The table below lists the surface energy and mean nearest-neighbour distance of 12 films that contain germanium, all calculated with SevenNet-l3i5 in SevenNet 0.13.0.

```
crystal         crystal structure    film  surface energy (J/m²)  mean nearest-neighbour distance (Å)
Ge2SiN4(010)               P2_1/m   7.6 Å                    2.2                                1.750
W3Si5Ge(010)                 Fmm2  20.7 Å                    1.7                                2.583
W2Si3Ge(010)                 Amm2   6.9 Å                    1.6                                2.545
WSiGe(110)                   I4mm  11.6 Å                    1.6                                2.594
NiGe(100)                    Pnma  10.6 Å                    1.3                                2.372
MgGeO3(11-20)                 R-3   5.0 Å                    1.2                                1.883
ZnGeN2(11-20)                P3m1   6.4 Å                    1.1                                1.861
SrCu2Ge2(100)              I4/mmm   6.3 Å                    0.8                                2.597
Si2GeC(11-20)                 R3m   6.9 Å                    0.8                                2.012
MnGaGe(100)                P4/nmm   7.9 Å                    0.7                                2.515
TiGeO4(010)                  Cmmm   6.5 Å                    0.6                                1.865
Ag2GeTeS2(010)               Imm2  17.8 Å                    0.2                                2.414
```

Comparing the surface energy with the mean nearest-neighbour distance gave no clear pattern for this set. Of the crystals in the table, SrCu2Ge2(100) had the largest mean nearest-neighbour distance (2.597 Å) and Ge2SiN4(010) the smallest mean nearest-neighbour distance (1.750 Å).